**Worked example: distance to the site's neighbours, substitution energy, change in volume per atom and density of states near the Fermi level of point defects in crystals that contain nickel**

The table below lists the calculated distance to the site's neighbours, substitution energy, change in volume per atom and density of states near the Fermi level of 18 point defects in crystals that contain nickel, obtained with PBE in the unnamed code.

```
crystal       crystal structure                                                             defect  mean distance to neighbours (Å)  substitution energy (eV)  change in volume (%)  DOS within 0.4 eV of the Fermi level (states/eV per atom)
Al3NiCu                    P3m1                                         Pd-doped, cell of 45 atoms                             2.63                     −0.22                  1.05                                                      0.211
Ni3Pd2Pt3Si4                 Pm                                         Ga-doped, cell of 24 atoms                             2.51                      0.43                  0.80                                                      0.249
NiPtIr2Si4                   Pm                                         Al-doped, cell of 32 atoms                             2.60                     −0.05                  0.36                                                      0.258
NiSi                       Pnma                                         Ga-doped, cell of 32 atoms                             2.50                      0.24                  0.76                                                      0.289
NiPtSi2                  Pmn2_1                                         Co-doped, cell of 32 atoms                             2.58                     −0.20                 −0.32                                                      0.292
Ni5Pt3Si8                    Pm                                         Fe-doped, cell of 32 atoms                             2.54                     −0.12                 −0.38                                                      0.294
TiCoNiSi6                  P3m1                                         Ge-doped, cell of 36 atoms                             2.62                      0.62                  0.63                                                      0.302
Co2Ni2Si7Ge                Fmm2                                         Cu-doped, cell of 24 atoms                             2.45                      1.04                  0.10                                                      0.318
Ni4Si3Ge                     Pm                                         As-doped, cell of 32 atoms                             2.52                      0.59                  1.05                                                      0.328
CoNi3Si4                     R3                                         Ge-doped, cell of 32 atoms                             2.61                      0.76                  0.93                                                      0.362
GaNi                  CsCl type                                         Cu-doped, cell of 32 atoms                             2.57                      0.70                  0.58                                                      0.454
AlNi                       R-3m                                         Co-doped, cell of 32 atoms                             2.61                      0.40                 −0.13                                                      0.553
TiNi2PtSi4                   Pm                                         Co-doped, cell of 32 atoms                             2.59                      0.07                 −0.19                                                      0.570
Co2NiS4                I4_1/amd                                         Mg-doped, cell of 28 atoms                             2.46                      0.04                  3.34                                                      0.662
Fe2Ni                    I4/mmm  Pt-doped, −2% biaxial strain in the (001) plane, cell of 27 atoms                             2.57                     −0.25                  0.96                                                      0.856
FeNi2                    I4/mmm                                         Pt-doped, cell of 27 atoms                             2.56                     −0.24                  1.69                                                      0.998
YNi5                     P6/mmm                                         Sr-doped, cell of 36 atoms                             3.09                      1.89                  1.07                                                      1.151
FeNi6Pt                  P4/mmm                                         Ir-doped, cell of 32 atoms                             2.56                      0.45                 −0.24                                                      1.213
```

If the crystals are sorted by substitution energy, the density of states near the Fermi level column does not follow in any clear way. The substitution energy ranges from −0.25 eV for Pt-doped Fe2Ni up to 1.89 eV for Sr-doped YNi5.